# Band gap, maximum zone-centre phonon frequency without LO shift and mean nearest-neighbour distance for a set of crystals of space group I4_1md

Below, 9 crystals of space group I4_1md are compared by their band gap, maximum zone-centre phonon frequency without LO shift and mean nearest-neighbour distance. Every entry is a calculated result, obtained with PBE in VASP 6.6.1.

| crystal | band gap (eV) | max. phonon at Γ, no LO shift (cm⁻¹) | mean nearest-neighbour distance (Å) |
|---|---|---|---|
| TiSiO4 | 1.565 | 849 | 1.803 |
| SnSiO4 | 2.115 | 826 | 1.823 |
| TiGeO4 | 1.337 | 781 | 1.918 |
| Ba2O3 | 2.965 | 861 | 2.199 |
| TaP | 0.000 | 400 | 2.533 |
| TaAs | 0.000 | 251 | 2.625 |
| NbAs | 0.000 | 257 | 2.631 |
| Y2TeS2 | 1.864 | 314 | 2.689 |
| LaAlSi | 0.000 | 410 | 2.721 |

The 4 crystals that contain oxygen have a mean band gap of 1.996 eV. For the others, the mean is 0.373 eV. The table shows a tendency for the maximum zone-centre phonon frequency without LO shift to grow as the band gap grows. The tendency does not hold for Y2TeS2 and TiGeO4. Of the two, Y2TeS2 has the larger band gap, at 1.864 eV compared with 1.337 eV. Its maximum zone-centre phonon frequency without LO shift, however, is lower: 314 cm⁻¹ compared with 781 cm⁻¹.